Calculated volume per atom and density for crystals of space group P2_1/c

For this report, 8 crystals of space group P2_1/c were studied. Their volume per atom and density, as calculated with PET-OMat-S in UPET, are shown in the table. Unlike the other columns, the mean atomic mass was not calculated in the runs but simply worked out from the formula.

```
crystal,volume per atom (Å³),density (g/cm³),mean atomic mass (u)
CoP2,13.1,5.12,40
ZnGeN2,12.4,5.56,42
NbInO4,11.8,6.37,45
ZrHfO4,12.9,7.17,56
CoAs2,15.7,7.38,70
Ag2Se,21.8,7.48,98
CoSb2,20.4,8.20,101
NiIrGe2,14.8,11.13,99
```

Of the crystals in the table, Ag2Se has the largest volume per atom, at 21.8 Å³, and NbInO4 has the smallest volume per atom, at 11.8 Å³. Crystals with a higher mean atomic mass mostly have a larger volume per atom as well, although this is a tendency and not a strict rule. NbInO4 departs from this tendency: its mean atomic mass is higher than that of CoP2 (45 u against 40 u), yet its volume per atom is smaller (11.8 Å³ against 13.1 Å³).